Survey of crystals of space group P-3m1 with respect to basal-plane phonon-limited resistivity at 300 K and basal-plane product of resistivity and mean free path

The following table contains 19 crystals of space group P-3m1. For each, the basal-plane phonon-limited resistivity at 300 K and basal-plane product of resistivity and mean free path were computed with PBEsol in the unnamed plane-wave code.

| crystal | basal-plane phonon-limited resistivity at 300 K (μΩ cm) | basal-plane product of resistivity and mean free path (×10⁻¹⁶ Ω m²) |
|---|---|---|
| ZrTi | 79.22 | 14.45 |
| Y3Mg2Sn | 66.67 | 31.59 |
| HfV2C3 | 66.62 | 13.82 |
| HfWC2 | 66.61 | 13.56 |
| TiMoC2 | 58.23 | 10.69 |
| SrAl2Ga2 | 23.19 | 12.49 |
| CaAl2Ga2 | 21.67 | 11.57 |
| Zr2TaC3 | 20.14 | 13.30 |
| Hf2TiN3 | 17.76 | 7.42 |
| ZrHf2C3 | 14.96 | 28.89 |
| TiAl2Ru3 | 14.12 | 10.22 |
| ZrHf2C2N | 9.06 | 13.23 |
| Hf3C2N | 8.58 | 13.16 |
| Ga3Ni2 | 6.41 | 11.25 |
| NiCuSn2 | 5.56 | 8.47 |
| Al3Ni2 | 4.66 | 11.74 |
| Al2Cu | 4.60 | 8.80 |
| NbMo2 | 4.28 | 7.00 |
| NbW2 | 3.59 | 7.81 |

As a rule, the crystals whose basal-plane phonon-limited resistivity at 300 K is higher are also those whose basal-plane product of resistivity and mean free path is larger. The tendency is not without exceptions. The tendency does not hold for Hf2TiN3 and Al3Ni2: with 17.76 μΩ cm the basal-plane phonon-limited resistivity at 300 K of Hf2TiN3 is higher than the 4.66 μΩ cm of Al3Ni2, while the basal-plane product of resistivity and mean free path of Hf2TiN3, 7.42 ×10⁻¹⁶ Ω m², is smaller than that of Al3Ni2, 11.74 ×10⁻¹⁶ Ω m². The basal-plane product of resistivity and mean free path ranges from 7.00 ×10⁻¹⁶ Ω m² for NbMo2 to 31.59 ×10⁻¹⁶ Ω m² for Y3Mg2Sn. Y3Mg2Sn and HfV2C3 have nearly the same basal-plane phonon-limited resistivity at 300 K (66.67 μΩ cm and 66.62 μΩ cm), yet their basal-plane products of resistivity and mean free path differ clearly, at 31.59 ×10⁻¹⁶ Ω m² and 13.82 ×10⁻¹⁶ Ω m².